Computed net spin moment per atom and degree of spin polarisation near the Fermi level of crystals that contain oxygen

Here are net spin moment per atom and degree of spin polarisation near the Fermi level for 10 crystals that contain oxygen. The calculations used WC and were carried out in FLEUR. The structures used here come from an earlier relaxation with PBEsol. The mean atomic mass follows directly from the formula of each crystal.

| crystal | structure | mean atomic mass (u) | net moment per atom (μB) | degree of spin polarisation (%) |
|---|---|---|---|---|
| Pr2O3 | P-3m1 | 66 | 0.800 | 100 |
| TiFeO3 | R3c | 30 | 0.800 | 100 |
| EuO | rock salt | 84 | 3.444 | 91 |
| SrCaCo2O5 | Pmmm | 36 | 0.552 | 85 |
| NbVO4 | Cmmm | 35 | 0.306 | 83 |
| HfFe2PbO6 | R32 | 59 | 0.599 | 79 |
| BaHfFe2O6 | R32 | 52 | 0.607 | 68 |
| LaFe2BiO6 | P4/mmm | 56 | 0.556 | 67 |
| ScFe2BiO6 | C2/m | 46 | 0.371 | 42 |
| TiTaO4 | Cmmm | 49 | 0.070 | 27 |

A larger net spin moment per atom tends to go with a higher degree of spin polarisation near the Fermi level. BaHfFe2O6 and SrCaCo2O5 are one exception to this. The net spin moment per atom of BaHfFe2O6 is larger (0.607 μB against 0.552 μB). Its degree of spin polarisation near the Fermi level is lower (68 % against 85 %).